What follows is a table of change in volume per atom and substitution energy for 9 silicon-doped crystals, computed with HSE06 in the unnamed plane-wave code.

\begin{tabular}{lrrrr}
\hline
crystal & crystal structure & defect & change in volume (\%) & substitution energy (eV) \\
\hline
YC2 & I4/mmm & Si-doped, cell of 24 atoms & 2.5 & 1.8 \\
Zr5Ge3 & P6\_3/mcm & Si-doped, cell of 32 atoms & -0.3 & 0.0 \\
PbTiO3 & P4mm & Si-doped, cell of 40 atoms & 1.0 & 0.3 \\
Y2CN2O2 & P6\_3/mmc & Si-doped, cell of 42 atoms & 1.8 & 2.1 \\
SrTiO3 & I4/mcm & Si-doped, cell of 40 atoms & 6.2 & 10.7 \\
BaCu4As2 & R-3m & Si-doped, cell of 28 atoms & -0.2 & 1.0 \\
ZnCu2GeS4 & I-42m & Si-doped, cell of 40 atoms & -0.6 & -0.9 \\
ZnTe & zinc blende & Si-doped, cell of 32 atoms & 1.6 & 3.0 \\
BaIrGe & P4/nmm & Si-doped, cell of 48 atoms & -0.2 & -0.5 \\
\hline
\end{tabular}

Of the crystals in the table, Si-doped SrTiO3 has the largest change in volume per atom (6.2 %) and Si-doped ZnCu2GeS4 the smallest change in volume per atom (-0.6 %). On the whole, the substitution energy goes up with the change in volume per atom: where the change in volume per atom is larger, the substitution energy is mostly higher too. Compare Si-doped YC2 with Si-doped ZnTe: the change in volume per atom is 2.5 % for Si-doped YC2 and 1.6 % for Si-doped ZnTe, so Si-doped YC2 has the larger change in volume per atom. Even so, its substitution energy of 1.8 eV is lower than the 3.0 eV of Si-doped ZnTe. Averaged over the 3 crystals that contain oxygen, the change in volume per atom is 3.0 %. For the remaining crystals the mean is 0.5 %. All defects here are neutral. Their energies are for atoms exchanged with the pure elements.